**Calculated ionisation energy, band gap and electron affinity for films with (001) faces that contain germanium**

Listed below are 7 films with (001) faces that contain germanium together with their ionisation energy, band gap and electron affinity, as obtained from calculations with PBE in VASP. Prior to these calculations, the structures had been relaxed with PBEsol.

```
crystal,crystal structure,film,ionisation energy (eV),band gap (eV),electron affinity (eV)
Ge(001),diamond,"5.7 Å, H-capped",5.093,1.9,3.241
Si3Ge2(001),C2/m,"16.0 Å, H-capped",4.595,0.8,3.783
ZrGeO4(001),I4_1/a,5.3 Å,7.364,3.7,3.638
GeTe(001),rock salt,4.3 Å,4.281,0.4,3.922
Ge2SnO6(001),C2/c,5.3 Å,6.861,1.3,5.567
SiGeN2O(001),P2_1,4.8 Å,6.499,2.5,3.992
SiGe(001),C2/c,"5.6 Å, H-capped",5.283,2.1,3.150
```

The band gap ranges from 0.4 eV for GeTe(001) to 3.7 eV for ZrGeO4(001). The ionisation energy and the band gap show a broad tendency to go together. Crystals with a higher ionisation energy mostly also have a larger band gap. Against this tendency, Ge2SnO6(001) has a higher ionisation energy than SiGe(001) (6.861 eV and 5.283 eV) but a smaller band gap (1.3 eV and 2.1 eV). The 3 crystals that contain oxygen have a mean band gap of 2.5 eV, compared with 1.3 eV for the remaining ones.